### Calculated mean nearest-neighbour distance and density of states near the Fermi level of crystals of three elements

Using rVV10 in the unnamed code, mean nearest-neighbour distance and density of states near the Fermi level were calculated for 13 crystals of three elements, and the table gives the results.

| crystal | mean nearest-neighbour distance (Å) | DOS within 0.2 eV of the Fermi level (states/eV per atom) |
|---|---|---|
| MnGeTe3 (R-3) | 2.664 | 0.46 |
| CdGeSe2 (P-6m2) | 2.652 | 0.49 |
| Ga2CCl2 (P-3m1) | 2.356 | 0.12 |
| In4BiSb3 (I4mm) | 3.083 | 0.33 |
| ZnSiP2 (P3m1) | 2.277 | 0.22 |
| WSnSe4 (P3m1) | 2.673 | 0.33 |
| Cu3GeO4 (Cm) | 1.951 | 0.70 |
| SiSBr2 (C2/m) | 2.279 | 0.31 |
| AlAuCl4 (R-3m) | 2.619 | 1.11 |
| TaPtSi2 (Pmn2_1) | 2.522 | 0.53 |
| VMoCl6 (P-31m) | 2.409 | 0.59 |
| BSbN2 (Pmma) | 1.624 | 0.47 |
| HfMoS4 (P-6m2) | 2.511 | 0.22 |

With 1.11 states/eV per atom, AlAuCl4 has the highest density of states near the Fermi level in the table, while Ga2CCl2 has the lowest, 0.12 states/eV per atom. Here, knowing the mean nearest-neighbour distance of a crystal says little about its density of states near the Fermi level. CdGeSe2 and AlAuCl4 have nearly the same mean nearest-neighbour distance, 2.652 Å and 2.619 Å, yet clearly different values of density of states near the Fermi level: 0.49 states/eV per atom and 1.11 states/eV per atom.